**Crystals that contain aluminium: calculated formation energy and volume per atom**

For 15 crystals that contain aluminium, the formation energy and volume per atom were calculated with PBE, using VASP, and are summarised in the table.

| crystal | structure | formation energy (eV/atom) | volume per atom (Å³) |
|---|---|---|---|
| Al3InN4 | C2/m | -0.699 | 9.7 |
| Sc4Al2InN7 | Cm | -1.303 | 10.9 |
| AlGa5N6 | R3 | -0.622 | 11.6 |
| Ti2AlIn3O9 | P-3m1 | -2.015 | 11.6 |
| AlInN2O8 | C2 | -0.737 | 11.7 |
| V2AlC | P6_3/mmc | -0.562 | 12.0 |
| Zn3AlGa2Tl3O12 | Cm | -1.421 | 12.6 |
| LuMn4Al7Fe | Imm2 | -0.318 | 14.6 |
| HfTaAlC | P-3m1 | -0.638 | 15.5 |
| Al3Pt2 | R-3m | -0.390 | 15.8 |
| Al4NiHg2 | Cmcm | -0.001 | 18.0 |
| ScAlAg2 | Heusler | -0.333 | 18.1 |
| Al2In2BP5 | Cm | -0.273 | 20.7 |
| Al2Ga3Sb2As3 | R3m | -0.247 | 26.4 |
| CaLiAlSb2 | Pmmm | -0.112 | 33.6 |

For Al4NiHg2, a formation energy of -0.001 eV/atom is obtained, the highest in the table. The lowest, -2.015 eV/atom, is obtained for Ti2AlIn3O9. On the whole, the formation energy is higher where the volume per atom is larger, although the tendency is not strict.

An exception is seen for Zn3AlGa2Tl3O12 and AlGa5N6: Zn3AlGa2Tl3O12 has the larger volume per atom of the two (12.6 Å³ against 11.6 Å³), yet its formation energy is lower (-1.421 eV/atom against -0.622 eV/atom). Among the 3 crystals that contain oxygen, the formation energy averages -1.391 eV/atom, against -0.458 eV/atom among the others.

Slightly larger volumes than measured, and thus slightly lower densities, are usually obtained with PBE.